The table below lists the elastic constant C12, density of states near the Fermi level, heat capacity at 300 K and Young's modulus of 10 crystals of two elements. All values were calculated with PBEsol in Quantum ESPRESSO.

| crystal | C12 (GPa) | DOS within 0.2 eV of the Fermi level (states/eV per atom) | isobaric heat capacity at 300 K (J/(K·mol of atoms)) | Young's modulus (GPa) |
|---|---|---|---|---|
| NbIr (P4/mmm) | 145 | 0.803 | 24.77 | 308 |
| NbC (WC type) | 179 | 0.803 | 20.24 | 282 |
| YRh2 (cubic Laves) | 138 | 0.553 | 24.59 | 192 |
| LiIr (WC type) | 205 | 0.631 | 22.31 | 176 |
| Al3Pt (Pm-3n) | 116 | 0.319 | 24.38 | 129 |
| Zr3Sn (Pm-3n) | 66 | 1.384 | 25.33 | 116 |
| V3Si (Pm-3n) | 197 | 1.506 | 23.24 | 99 |
| YAg2 (I4/mmm) | 81 | 0.407 | 25.18 | 90 |
| LaIn (CsCl type) | 49 | 0.590 | 25.32 | 58 |
| Hg2Ge (antifluorite) | 50 | 0.370 | 25.96 | 7 |

There is a general tendency for a higher heat capacity at 300 K to go with a lower elastic constant C12. Do not expect it to hold for every pair. Compare NbIr with Al3Pt. The heat capacity at 300 K is 24.77 J/(K·mol of atoms) for NbIr and 24.38 J/(K·mol of atoms) for Al3Pt, so NbIr has the higher heat capacity at 300 K. Even so, its elastic constant C12 is higher: 145 GPa against 116 GPa. The highest heat capacity at 300 K in the table belongs to Hg2Ge, at 25.96 J/(K·mol of atoms). At the other end, NbC has the lowest heat capacity at 300 K, at 20.24 J/(K·mol of atoms).